Set: 8 films with (110) faces. Quantities: band gap and ionisation energy. Source: RPBE calculations in SIESTA 5.4.2.

\begin{tabular}{lrrrr}
\hline
crystal & crystal structure & film & band gap (eV) & ionisation energy (eV) \\
\hline
SiGeO4(110) & I4\_1md & 6.5 Å & 2.47 & 8.227 \\
ZrSiO4(110) & I4\_1/amd & 4.7 Å & 3.76 & 7.521 \\
TiO2(110) & rutile & 13.1 Å & 2.06 & 7.043 \\
AlN(110) & zinc blende & 6.2 Å & 2.56 & 5.692 \\
BSb(110) & zinc blende & 3.7 Å & 0.91 & 4.711 \\
Sn4PbTe5(110) & I4/mmm & 12.9 Å & 0.76 & 4.167 \\
KNaAu2(110) & P4/mmm & 5.3 Å & 0.22 & 2.782 \\
LuN(110) & rock salt & 10.1 Å & 0.49 & 2.510 \\
\hline
\end{tabular}

Of all entries, ZrSiO4(110) shows the largest band gap, 3.76 eV. At the other end is KNaAu2(110), with 0.22 eV. A higher ionisation energy usually goes with a larger band gap in this table. The trend fails for SiGeO4(110) against ZrSiO4(110). Ionisation energy: 8.227 eV and 7.521 eV. Band gap: 2.47 eV and 3.76 eV. The band gap of SiGeO4(110) is smaller despite the higher ionisation energy.